# Shear modulus, formation energy and mean nearest-neighbour distance for crystals of three elements

This table holds 10 crystals of three elements. Its columns give the shear modulus, formation energy and mean nearest-neighbour distance. All values came from PET-OMat-S calculations in UPET 0.3.1.

| crystal | shear modulus (GPa) | formation energy (eV/atom) | mean nearest-neighbour distance (Å) |
|---|---|---|---|
| Ta4CN (P-3) | 121 | -0.79 | 2.17 |
| ZrVSi2 (Pmn2_1) | 93 | -0.64 | 2.51 |
| ThAl8Ni4 (I4/mmm) | 79 | -0.56 | 2.61 |
| VCoSi (half-Heusler) | 96 | -0.54 | 2.35 |
| B2PN (Pmc2_1) | 212 | -0.40 | 1.70 |
| CdHg4S5 (I-4m2) | 17 | -0.23 | 2.59 |
| Ga8AuSb (C222) | 9 | -0.03 | 2.68 |
| AgAuSn8 (C222) | 8 | -0.03 | 2.92 |
| Co5CuSn2 (Pmm2) | 45 | 0.09 | 2.54 |
| InCu6Bi (Pmm2) | 33 | 0.10 | 2.60 |

Shear modulus and formation energy tended to move in opposite directions. A higher shear modulus usually came with a lower formation energy. B2PN went against this. Its shear modulus was higher than that of ZrVSi2 (212 GPa against 93 GPa). Yet its formation energy was higher: -0.40 eV/atom against -0.64 eV/atom.

InCu6Bi and AgAuSn8 also broke the trend. The shear modulus of InCu6Bi was 33 GPa, and that of AgAuSn8 was 8 GPa. So InCu6Bi had the higher shear modulus. Even so, its formation energy of 0.10 eV/atom was higher than the -0.03 eV/atom of AgAuSn8. InCu6Bi had the highest formation energy in the table, 0.10 eV/atom. Ta4CN had the lowest, -0.79 eV/atom.